Calculated maximum gap near the Fermi level and maximum atomic spin moment for point defects in crystals that contain lead

For 11 point defects in crystals that contain lead we now have maximum gap near the Fermi level and maximum atomic spin moment, calculated at the PBE level in VASP 6.6.1. They are all in the table.

\begin{tabular}{lrrrr}
\hline
crystal & crystal structure & defect & max. gap near the Fermi level (eV) & max. spin moment of an atom (μB) \\
\hline
PbBiSbO6 & P312 & Sb interstitial, cell of 28 atoms & 1.8 & 0.054 \\
SiGe2PbO8 & C2 & 12.5\% N & 1.7 & 0.629 \\
TiPbSO2 & P4mm & Ti-on-Pb antisite, cell of 30 atoms & 1.3 & 0.613 \\
Ba2ZrPbO6 & P4/mmm & N-doped, cell of 40 atoms & 0.7 & 0.483 \\
Ca3PbF8 & Pm-3m & S-doped, cell of 24 atoms & 3.8 & 0.332 \\
NbAlPb2O6 & Pmm2 & 8.33\% N & 0.8 & 0.457 \\
La2TiPbO6 & R-3 & Sb-doped, cell of 40 atoms & 2.0 & 0.136 \\
Mg4SnPbO8 & F-43m & Mg vacancy, cell of 27 atoms & 0.5 & 0.359 \\
Rb2PbO3 & Cmc2\_1 & Al-doped, cell of 36 atoms & 0.7 & 0.533 \\
PbSbClO2 & Cmcm & Cu-doped, cell of 30 atoms & 1.2 & 0.559 \\
Li4PbSe2I2 & P4/mmm & 12.5\% S & 0.8 & 0.060 \\
\hline
\end{tabular}

In this table, maximum gap near the Fermi level and maximum atomic spin moment don't show any clear relation. The maximum gap near the Fermi level runs from 0.5 eV for the Mg vacancy in Mg4SnPbO8 up to 3.8 eV for S-doped Ca3PbF8.